Calculated band gap and elastic constant C44 of crystals that contain aluminium

Calculations with LDA in SIESTA give the band gap and elastic constant C44 of the 16 crystals that contain aluminium listed below.

| crystal | band gap (eV) | C44 (GPa) |
|---|---|---|
| AlIr (CsCl type) | 0.00 | 144.12 |
| AlMo3 (Pm-3n) | 0.00 | 110.51 |
| CsAlO2 (Fd-3m) | 4.63 | 84.61 |
| RbAlO2 (Fd-3m) | 3.44 | 80.01 |
| Hf3AlC (Pm-3m) | 0.00 | 65.31 |
| LiAlGe (half-Heusler) | 0.00 | 62.04 |
| SrAlS2F (P4/mmm) | 0.00 | 58.38 |
| Li2AlPd (F-43m) | 0.00 | 57.95 |
| Al2PN (R3m) | 0.00 | 51.00 |
| Al2Co (antifluorite) | 0.00 | 50.31 |
| AlCdS2F (P4/mmm) | 0.00 | 30.18 |
| AlInPt (half-Heusler) | 0.00 | 29.42 |
| AlCd2AgTe4 (I-42m) | 0.95 | 21.79 |
| AlAgHg2Te4 (I-42m) | 0.24 | 21.66 |
| LiAlS2 (P3m1) | 1.54 | 13.24 |
| Al5Co (R-3c) | 0.00 | 9.34 |

No clear connection between the band gap and the elastic constant C44 appears among these crystals. Of all entries, AlIr shows the highest elastic constant C44 and Al5Co the lowest elastic constant C44.

A calculated result does not mean that the crystal can be made. Some of these crystals are so far only on paper.